Calculations with PBE in SIESTA 5.4.2 were carried out for 10 crystals of space group Pnma, and the resulting minimum direct gaps are tabulated below. The crystal structures were relaxed with PBEsol before these calculations. Mean atomic masses are taken from the chemical formula and are not results of the calculations. Some of these crystals are hypothetical, and calculations of this kind do not show whether all of them can be made.

| crystal | mean atomic mass (u) | minimum direct gap (eV) |
|---|---|---|
| NaMgF3 | 20.9 | 6.92 |
| KClO4 | 23.1 | 5.82 |
| Al2SiO5 | 20.3 | 5.26 |
| LiZnPO4 | 23.9 | 4.47 |
| SrZrO3 | 45.4 | 3.75 |
| LiCdPO4 | 30.6 | 3.46 |
| SrZnO2 | 46.2 | 2.38 |
| CdCO3 | 34.5 | 2.20 |
| LiHgPO4 | 43.2 | 1.89 |
| BaZrS3 | 64.9 | 0.93 |

The minimum direct gap ranges from 0.93 eV for BaZrS3 to 6.92 eV for NaMgF3. A tendency is seen for the minimum direct gap to be smaller in crystals whose mean atomic mass is higher. This does not hold for SrZrO3 and CdCO3. The mean atomic mass of SrZrO3 is higher, 45.4 u against 34.5 u, while its minimum direct gap is larger, 3.75 eV against 2.20 eV. The tendency is likewise not followed by SrZnO2 when compared with LiHgPO4. With 46.2 u against 43.2 u, the mean atomic mass of SrZnO2 is higher, while its minimum direct gap of 2.38 eV is larger than the minimum direct gap of 1.89 eV found for LiHgPO4. For LiZnPO4 4.47 eV, LiCdPO4 3.46 eV, LiHgPO4 1.89 eV, differing only in one element taken down a group, each step lowers the minimum direct gap.